Crystals of space group Pmc2_1 that contain silicon: minimum optical phonon frequency, Debye temperature, longitudinal speed of sound and lattice parameter c

The table lists the calculated minimum optical phonon frequency, Debye temperature, longitudinal speed of sound and lattice parameter c of 9 crystals of space group Pmc2_1 that contain silicon, obtained with PBEsol in the unnamed code.

```
crystal   min. optical phonon at Γ (cm⁻¹)  elastic Debye temperature (K)  longitudinal speed of sound (km/s)  c (Å)
Ti2SiC                             208.13                            772                               8.905   6.26
PdPtSi2                             55.13                            370                               5.291   5.55
Th2SiGe                             69.66                            231                               3.950   7.86
PtIrSi2                             63.01                            387                               5.282   5.44
NiPdSiGe                           108.86                            422                               5.727   5.44
VCo2WSi2                           121.14                            540                               6.760   5.97
CoPtSi2                             92.99                            452                               5.879   5.27
PdPtSiGe                            49.55                            328                               4.832   5.63
NiIrSi2                            121.51                            402                               5.611   5.38
```

In most cases the minimum optical phonon frequency is higher where the Debye temperature is higher. PdPtSi2 departs from this: its Debye temperature is higher than that of Th2SiGe (370 K against 231 K), yet its minimum optical phonon frequency is lower (55.13 cm⁻¹ against 69.66 cm⁻¹). Among these crystals the minimum optical phonon frequency is highest for Ti2SiC (208.13 cm⁻¹) and lowest for PdPtSiGe (49.55 cm⁻¹).